Band gap and ionisation energy across sheets that contain selenium

The band gap and ionisation energy below are computed values. We got them with PBE+D4 in CP2K 2026.2, for 6 sheets that contain selenium.

\begin{tabular}{lrrr}
\hline
crystal & form & band gap (eV) & ionisation energy (eV) \\
\hline
GaSe & single layer & 2.058 & 5.9 \\
Ga2TeSe & 2 layers & 1.046 & 5.3 \\
As2Te2Se & single layer & 0.948 & 4.9 \\
InSe & 3 layers & 0.761 & 5.6 \\
Bi2Se3 & turned 180°, Se over Bi & 0.594 & 5.6 \\
Sb2Te2Se & 2 layers & 0.458 & 5.5 \\
\hline
\end{tabular}

In this set of crystals, the band gap and the ionisation energy don't show a clear connection. There are 3 crystals here that contain tellurium. On average their ionisation energy is 5.2 eV, against 5.7 eV for the remaining ones.